## Overview of surface energy and mean nearest-neighbour distance in films that contain gold

This table collects 9 films that contain gold. Their surface energy and mean nearest-neighbour distance were calculated with UPET at the PET-MAD-S 1.6 level.

| crystal | crystal structure | film | surface energy (J/m²) | mean nearest-neighbour distance (Å) |
|---|---|---|---|---|
| LaAu3(0001) | P6_3/mmc | 7.1 Å | 0.98 | 2.9354 |
| Hf2Au(110) | I4/mmm | 9.1 Å | 2.08 | 2.9092 |
| Nb3Au2(001) | I4/mmm | 7.6 Å | 1.51 | 2.8347 |
| MgAu(110) | CsCl type | 18.7 Å | 0.99 | 2.8155 |
| CdAu(11-20) | WC type | 7.6 Å | 0.75 | 2.7879 |
| Au9HgSn2(100) | C2 | 4.4 Å | 0.72 | 2.7483 |
| SrZnAu5(100) | I-4m2 | 7.1 Å | 0.89 | 2.7306 |
| CuAu2Pt3(100) | C2/m | 8.6 Å | 1.67 | 2.6542 |
| ScAuSi(11-20) | P-6m2 | 4.2 Å | 1.50 | 2.6346 |

The surface energy does not follow the mean nearest-neighbour distance in any obvious pattern within this set. Of all entries, ScAuSi(11-20) has the smallest mean nearest-neighbour distance and LaAu3(0001) the largest, at 2.6346 Å and 2.9354 Å respectively.